# Computed Debye temperature and bulk modulus for a set of crystals that contain tin

The following table reports calculated Debye temperature and bulk modulus for 7 crystals that contain tin, obtained with SevenNet-l3i5 in SevenNet.

```
crystal	structure	elastic Debye temperature (K)	bulk modulus (GPa)
InCuSn	P3m1	101.4	54.0
CaZrPd2Sn2	R3m	214.2	77.9
Cu6AuSn	P4/mmm	237.9	131.6
MnAlSn	P4/nmm	322.2	65.4
HfGeSn2O8	Pm	366.2	152.9
Ba2ZrSnO6	P4/mmm	499.4	147.2
HfSiSn2O8	Immm	529.4	191.9
```

In general, the Debye temperature increases with the bulk modulus, so that a higher bulk modulus mostly goes along with a higher Debye temperature. This trend is not without exceptions. CaZrPd2Sn2 has a higher bulk modulus than MnAlSn (77.9 GPa against 65.4 GPa), yet its Debye temperature is lower (214.2 K against 322.2 K). The 3 crystals that contain oxygen have a mean bulk modulus of 164.0 GPa, compared with 82.2 GPa for the remaining crystals.